## Table of Young's modulus, product of resistivity and mean free path and maximum zone-centre phonon frequency without LO shift for crystals of space group P3m1

I have now computed Young's modulus, product of resistivity and mean free path and maximum zone-centre phonon frequency without LO shift for 12 crystals of space group P3m1 with PBEsol, running the unnamed code, and the results are collected in the following table.

```
crystal,Young's modulus (GPa),resistivity × mean free path (×10⁻¹⁶ Ω m²),"max. phonon at Γ, no LO shift (cm⁻¹)"
NbGaN2,164.28,15.46,598.8
Ti2MoCN2,462.98,8.03,676.9
GaAuPdSn,44.35,9.69,179.2
AuPd2Sn,44.06,11.49,205.2
ZrHfRuN3,419.31,12.36,588.1
WGeC2,247.71,18.97,687.8
In3NiCu,110.42,15.55,213.0
Pt2RhIr,293.82,5.10,228.5
Ta3VC2,354.76,29.96,678.9
CuAg2Ru,149.67,8.37,238.7
AlCuIr2,309.48,9.83,344.6
Hf2TiC2N,468.90,14.16,667.9
```

I see a general tendency for a higher maximum zone-centre phonon frequency without LO shift to go with a higher Young's modulus. I note an exception in WGeC2 compared with ZrHfRuN3: its maximum zone-centre phonon frequency without LO shift is higher (687.8 cm⁻¹ versus 588.1 cm⁻¹), while its Young's modulus is lower (247.71 GPa versus 419.31 GPa). The same kind of exception appears for NbGaN2 and Pt2RhIr. With 598.8 cm⁻¹, the maximum zone-centre phonon frequency without LO shift of NbGaN2 is higher than the 228.5 cm⁻¹ of Pt2RhIr, yet the Young's modulus of NbGaN2, 164.28 GPa, is lower than that of Pt2RhIr, 293.82 GPa.